## A table of volume per atom and Young's modulus for crystals of space group R3m

For 11 crystals of space group R3m, the volume per atom and Young's modulus were calculated with MACE-MPA-0 in MACE 0.3.16, and the table gathers the results. Whether every crystal here can actually be made is a question these calculations cannot answer, and some are known only on paper.

| crystal | volume per atom (Å³) | Young's modulus (GPa) |
|---|---|---|
| HfTa2WC4 | 11.22 | 503 |
| Sc3AlGaN5 | 10.52 | 309 |
| TiWSiC | 12.87 | 202 |
| MgSnN2 | 14.62 | 148 |
| LiFe6SiGe3 | 12.68 | 131 |
| Al4AsP3 | 21.29 | 109 |
| Al2NiAg | 15.05 | 93 |
| Al5AsP3N | 19.07 | 88 |
| Al6InSb5P2 | 27.70 | 64 |
| CdCuO2 | 14.24 | 51 |
| MnCrTe2 | 31.87 | 27 |

At the top stands MnCrTe2, whose volume per atom of 31.87 Å³ is the largest in the table. At the other end lies Sc3AlGaN5, at 10.52 Å³. In most rows, volume per atom and Young's modulus pull in opposite directions: a larger volume per atom usually comes with a lower Young's modulus.

Al4AsP3 and CdCuO2 do not fit the pattern. The volume per atom of Al4AsP3, 21.29 Å³, is larger than that of CdCuO2, 14.24 Å³, but its Young's modulus is higher: 109 GPa versus 51 GPa. Among the 3 crystals that contain phosphorus, the mean volume per atom is 22.69 Å³, compared with 15.38 Å³ among the others.